The table below lists the mean nearest-neighbour distance and density of states near the Fermi level of 8 films with (101) faces. All values were calculated with PBEsol in the unnamed code.

| crystal | crystal structure | film | mean nearest-neighbour distance (Å) | DOS within 0.2 eV of the Fermi level (states/eV per atom) |
|---|---|---|---|---|
| VO2(101) | rutile | 9.5 Å | 1.79 | 0.4 |
| NiRuSi4(101) | – | 13 Å, Si at the surface | 2.31 | 0.3 |
| CrAl(101) | P4/nmm | 10.6 Å | 2.41 | 0.7 |
| BaCr2As2(101) | I4/mmm | 3.8 Å | 2.57 | 0.4 |
| W2SiGe3(101) | – | 12 Å, Si at the surface | 2.63 | 0.4 |
| NbMnIr2(101) | – | 9 Å, Mn at the surface | 2.64 | 0.9 |
| Zr2Ga(101) | I4/mcm | 10.5 Å | 2.77 | 1.0 |
| Sc2Sb(101) | – | 7 Å, Sc at the surface | 2.83 | 1.3 |

The mean nearest-neighbour distance ranges from 1.79 Å for VO2(101) to 2.83 Å for Sc2Sb(101). A higher density of states near the Fermi level usually goes together with a larger mean nearest-neighbour distance in this table. The tendency does not hold for CrAl(101) and W2SiGe3(101). Of the two, CrAl(101) has the higher density of states near the Fermi level, at 0.7 states/eV per atom compared with 0.4 states/eV per atom. Its mean nearest-neighbour distance, however, is smaller: 2.41 Å compared with 2.63 Å.